### Calculated change in volume per atom, density of states near the Fermi level and substitution energy of point defects in crystals that contain palladium

For 6 point defects in crystals that contain palladium, the following table gives the change in volume per atom, density of states near the Fermi level and substitution energy. All values were calculated with PBE+D3(BJ), using VASP 6.6.1.

```
crystal      crystal structure                                                               defect  change in volume (%)  DOS within 0.4 eV of the Fermi level (states/eV per atom)  substitution energy (eV)
ZrPdWS6                     Cm                                           Bi-doped, cell of 27 atoms                 1.617                                                      0.238                     1.046
PdPtTe2S2                   Pm                                           Cl-doped, cell of 24 atoms                -0.181                                                      0.350                     0.095
TiPd2Te4Se2               P3m1                                            P-doped, cell of 36 atoms                -1.073                                                      0.464                     0.585
PdPtTe2                    R3m                                            P-doped, cell of 28 atoms                -1.777                                                      0.480                     0.696
Ta2PdS6                   C2/m                                            P-doped, cell of 27 atoms                -0.542                                                      0.224                     1.882
PdBi2                   I4/mmm  Sb-doped, −1.2% biaxial strain in the (001) plane, cell of 27 atoms                -0.420                                                      0.391                    -0.010
```

As a rule, though not always, the crystals whose change in volume per atom is larger are those whose density of states near the Fermi level is lower. An exception is Cl-doped PdPtTe2S2: its change in volume per atom is larger than that of P-doped Ta2PdS6 (-0.181 % against -0.542 %), yet its density of states near the Fermi level is higher (0.350 states/eV per atom against 0.224 states/eV per atom). Each defect is taken to be neutral, and its energy is calculated for atoms exchanged with the pure elements.